# Results for crystals of two elements: mean nearest-neighbour distance and Fermi velocity

This table contains mean nearest-neighbour distance and Fermi velocity of 6 crystals of two elements. The values come from PBEsol calculations run in VASP 6.6.1.

| crystal | structure | mean nearest-neighbour distance (Å) | mean Fermi velocity (×10⁵ m/s) |
|---|---|---|---|
| Li3Cd | Fm-3m | 2.8429 | 7.82 |
| CaSi2 | fluorite | 2.8186 | 6.14 |
| TaGe | rock salt | 2.5996 | 5.99 |
| TiRu | R-3m | 2.5989 | 5.25 |
| AlRu | R-3m | 2.5607 | 4.30 |
| NiMo | R-3m | 2.6418 | 4.19 |

Crystals with a larger mean nearest-neighbour distance tend to have a higher Fermi velocity as well. Compared with TiRu, NiMo has a larger mean nearest-neighbour distance (2.6418 Å against 2.5989 Å) but a lower Fermi velocity (4.19 ×10⁵ m/s against 5.25 ×10⁵ m/s), contrary to the tendency.